**Crystals that contain tantalum: calculated density, formation energy and volume per atom**

This table collects vdW-DF3-opt1 results for the density, formation energy and volume per atom of 13 crystals that contain tantalum. I performed the calculations with Quantum ESPRESSO. The column of mean atomic masses reflects only the composition given by each formula, not the calculations.

| crystal | structure | density (g/cm³) | formation energy (eV/atom) | mean atomic mass (u) | volume per atom (Å³) |
|---|---|---|---|---|---|
| Ta3In | P4/mmm | 14.731 | 0.05 | 164.42 | 18.533 |
| Zr2TaGe6 | C222 | 8.621 | -0.48 | 88.80 | 17.104 |
| HfTaSi | Fmmm | 12.695 | -0.64 | 129.17 | 16.896 |
| Ta5Mo3 | P4/mmm | 14.834 | -0.17 | 149.07 | 16.687 |
| TaPd | CsCl type | 14.508 | -0.02 | 143.69 | 16.446 |
| TaPd | P4/nmm | 14.659 | -0.37 | 143.69 | 16.277 |
| TaPd | R-3m | 14.753 | -0.16 | 143.69 | 16.173 |
| TaNbSi | Fmmm | 10.430 | -0.55 | 100.65 | 16.023 |
| TaNb2Ge6 | C222 | 9.258 | -0.34 | 89.17 | 15.994 |
| TaW2Ge6 | C222 | 11.825 | -0.01 | 109.38 | 15.360 |
| ZrTaV4 | F-43m | 8.627 | -0.01 | 79.32 | 15.267 |
| TaV2Ge6 | C222 | 8.876 | -0.21 | 79.85 | 14.938 |
| TaV2 | cubic Laves | 10.696 | -0.10 | 94.28 | 14.636 |

I find the highest formation energy for Ta3In and the lowest for HfTaSi, at 0.05 eV/atom and -0.64 eV/atom respectively. Within this table, the density and the formation energy appear to be unrelated. Although the density of Ta3In (14.731 g/cm³) is close to that of TaPd (P4/nmm) (14.659 g/cm³), their formation energies differ markedly, at 0.05 eV/atom and -0.37 eV/atom.